Screening of crystals of three elements by mean nearest-neighbour distance and band gap

We ran SCAN+rVV10 calculations in VASP for 15 crystals of three elements. The table gives the resulting mean nearest-neighbour distance and band gap for each of them.

| crystal | structure | mean nearest-neighbour distance (Å) | band gap (eV) |
|---|---|---|---|
| Li2AlRh | F-43m | 2.561 | 0.00 |
| SiGe2Sn | Pmm2 | 2.478 | 0.00 |
| MgSn2S3 | Immm | 2.699 | 0.18 |
| Cd2HgTe3 | Imm2 | 2.806 | 0.31 |
| GaAgTe2 | I-42d | 2.662 | 0.48 |
| Al3GaSb4 | P-43m | 2.658 | 0.57 |
| HgCN2 | R-3m | 1.526 | 0.86 |
| CdPbS2 | C2/m | 2.709 | 0.88 |
| AgGaS2 | I-42d | 2.344 | 1.45 |
| Al2GaAs3 | Imm2 | 2.450 | 1.67 |
| GaInO3 | Cmc2_1 | 1.914 | 2.02 |
| CaHF | P4/nmm | 2.346 | 3.02 |
| AlGaO3 | Cmc2_1 | 1.829 | 3.69 |
| LaGaO3 | R-3c | 2.062 | 4.37 |
| YAl3O6 | R3 | 1.898 | 5.86 |

Cd2HgTe3 stands out with the largest mean nearest-neighbour distance in the table (2.806 Å), and HgCN2 has the smallest mean nearest-neighbour distance (1.526 Å). Crystals with a larger mean nearest-neighbour distance mostly have a smaller band gap, though the trend is not strict.

An exception to this trend shows up with CdPbS2 and SiGe2Sn. Although CdPbS2 has the larger mean nearest-neighbour distance of the two (2.709 Å against 2.478 Å), its band gap is larger, at 0.88 eV against 0.00 eV. A nearly equal mean nearest-neighbour distance, 1.914 Å for GaInO3 and 1.898 Å for YAl3O6, does not mean a similar band gap: here it is 2.02 eV against 5.86 eV.